Calculated volume per atom, formation energy and density for crystals of space group Cm

Calculated values of volume per atom, formation energy and density follow for 10 crystals of space group Cm. Method: PBEsol+D3. Program: SIESTA 5.4.2. The mean atomic mass is not a calculated result. It follows from the formula.

| crystal | volume per atom (Å³) | formation energy (eV/atom) | mean atomic mass (u) | density (g/cm³) |
|---|---|---|---|---|
| MgZn2O3 | 11.8 | -1.9428 | 33.8 | 4.8 |
| Mg3Zn2CdO6 | 12.5 | -2.0479 | 34.3 | 4.6 |
| AlGa4As4P | 22.3 | -0.3615 | 63.7 | 4.7 |
| GaAl3As4 | 22.9 | -0.4105 | 56.3 | 4.1 |
| Cd2SeS | 25.8 | -0.6259 | 84.0 | 5.4 |
| Sb4TeSe3S2 | 25.9 | -0.2998 | 91.6 | 5.9 |
| Sb4Te2Se3S | 27.3 | -0.2318 | 101.1 | 6.2 |
| In6SbAs2P3 | 27.6 | -0.1540 | 87.8 | 5.3 |
| In6SbAs3P2 | 28.2 | -0.1671 | 91.4 | 5.4 |
| CdHg2Te3 | 33.7 | -0.1412 | 149.4 | 7.4 |

Sorting by volume per atom roughly sorts by formation energy too. A larger volume per atom mostly means a higher formation energy. Compare Cd2SeS and AlGa4As4P. Volume per atom: 25.8 Å³ and 22.3 Å³. Formation energy: -0.6259 eV/atom and -0.3615 eV/atom. So Cd2SeS has the larger volume per atom but the lower formation energy. Mean volume per atom: 29.0 Å³ for the 3 crystals that contain tellurium, 21.6 Å³ for the rest. The volume per atom of CdHg2Te3 is the largest in the set (33.7 Å³). The volume per atom of MgZn2O3 is the smallest (11.8 Å³).